Calculated minimum direct gap, mean nearest-neighbour distance and density of crystals of three elements

We compute the minimum direct gap, mean nearest-neighbour distance and density of 12 crystals of three elements with PBE, using CP2K 2026.2, and collect the results in the table below.

| crystal | minimum direct gap (eV) | mean nearest-neighbour distance (Å) | density (g/cm³) |
|---|---|---|---|
| KNbF6 (P4_2/mcm) | 5.336 | 2.014 | 2.854 |
| Rb2TeCl6 (Fm-3m) | 2.756 | 2.844 | 2.879 |
| ZrGe2O6 (C222) | 4.066 | 1.780 | 3.096 |
| Al2InP3 (P3m1) | 1.703 | 2.407 | 3.200 |
| HfTi2O6 (C2) | 3.815 | 1.835 | 3.225 |
| Si3Ge2Sn (Imm2) | 0.209 | 2.461 | 4.038 |
| Zn2CdS3 (P6_3mc) | 1.407 | 2.393 | 4.235 |
| CuBiCl4 (Cmmm) | 0.975 | 2.627 | 4.327 |
| KNbO3 (P4mm) | 2.387 | 2.099 | 4.422 |
| B3Sb2P (I-4m2) | 0.403 | 2.157 | 5.272 |
| CaCdO2 (P4/mmm) | 0.993 | 2.407 | 5.473 |
| ZnPbS2 (R-3m) | 0.812 | 2.711 | 6.452 |

With 5.336 eV, KNbF6 reaches the largest minimum direct gap of the set. Si3Ge2Sn marks the other end with 0.209 eV. A larger minimum direct gap mostly goes with a lower density in this set. Compared with Si3Ge2Sn, CaCdO2 has a larger minimum direct gap (0.993 eV against 0.209 eV), yet a higher density (5.473 g/cm³ against 4.038 g/cm³), contrary to the trend. KNbO3 and Zn2CdS3 form another exception. KNbO3 has the larger minimum direct gap (2.387 eV versus 1.407 eV), yet its density is higher (4.422 g/cm³ versus 4.235 g/cm³).